Comparing band gap, density and formation energy among crystals that contain magnesium

For 15 crystals that contain magnesium, we collect here the band gap, density and formation energy as calculated with PBEsol using VASP 6.6.1.

```
crystal             band gap (eV)  density (g/cm³)  formation energy (eV/atom)
MgHfN2 (I4_1/amd)           0.688              8.7                     −1.6364
MgPb (Pmma)                 0.000              7.6                     −0.0838
MgBi2O6 (C2/m)              0.000              7.2                     −1.1755
MgNi4Si (P-6m2)             0.000              7.0                     −0.2844
MgHg3Te4 (P-43m)            0.000              6.9                     −0.3019
Mg3Cu3Ag2 (C222)            0.000              6.5                     −0.0628
MgGeO3 (Cmcm)               2.765              5.3                     −2.1461
Mg2ZnHgTe3S (Pmm2)          0.535              5.2                     −0.6096
Y2Mg3Zn5 (Amm2)             0.000              4.8                     −0.1303
MgGa2C2 (P-6m2)             0.000              4.6                      0.7994
Mg3ZnSiGeO8 (P3m1)          3.308              4.1                     −2.3985
MgSeO4 (Cmcm)               2.957              3.8                     −1.5059
Mg2Ni (P6_222)              0.000              3.6                     −0.1532
Mg2ZnP2 (I4/mmm)            0.000              2.8                     −0.3158
MgAlB2C2 (Pmm2)             0.000              2.5                      0.2626
```

Looking down the table, the crystals with a higher formation energy mostly show a smaller band gap. Not every crystal follows this pattern. Compare Mg2ZnHgTe3S and MgBi2O6, whose formation energy values are −0.6096 eV/atom and −1.1755 eV/atom, respectively. Although the formation energy of Mg2ZnHgTe3S is higher, its band gap (0.535 eV) is larger than that of MgBi2O6 (0.000 eV). Among these crystals, MgGa2C2 has the highest formation energy at 0.7994 eV/atom, while Mg3ZnSiGeO8 has the lowest at −2.3985 eV/atom. Taken as a group, the 4 crystals that contain oxygen show a mean formation energy of −1.8065 eV/atom. For the remaining crystals the mean is −0.2287 eV/atom.

These calculations cannot show whether all of the crystals here can be made, and a few of them exist only on paper so far.